**Table of crystals of three elements with density, mean nearest-neighbour distance and formation energy**

The table lists 13 crystals of three elements. For each crystal it gives the density, mean nearest-neighbour distance and formation energy. All values were calculated with PBEsol in VASP 6.6.1.

```
crystal,density (g/cm³),mean nearest-neighbour distance (Å),formation energy (eV/atom)
CrTeO6 (P4mm),4.4,1.765,-1.0935
Nb3SbO10 (Cm),4.7,1.905,-2.3489
Ga3InN4 (P3m1),6.4,1.962,-0.4193
MgZn2O3 (P31m),4.7,1.972,-1.9006
Si3GeC2 (I-4m2),3.8,1.989,0.1472
TaW2N3 (P-62c),16.0,2.190,-0.6681
Al4NiCu (Cmmm),4.1,2.456,-0.2232
Ti3WSi4 (Pmmm),6.4,2.557,-0.4572
ZrHfSi2 (P2_1/m),8.0,2.578,-0.9637
TiIr2W (Pmm2),17.3,2.673,-0.5124
CsKS2 (P-62m),2.8,2.699,-0.9618
Na2BrCl (R-3m),2.8,2.856,-1.7510
NaGeI3 (cubic perovskite),4.1,3.116,-0.7413
```

The density and the mean nearest-neighbour distance seem unrelated in this set. Split the table by whether the crystals contain tungsten. The 3 that do have a mean density of 13.2 g/cm³. The rest have 4.6 g/cm³.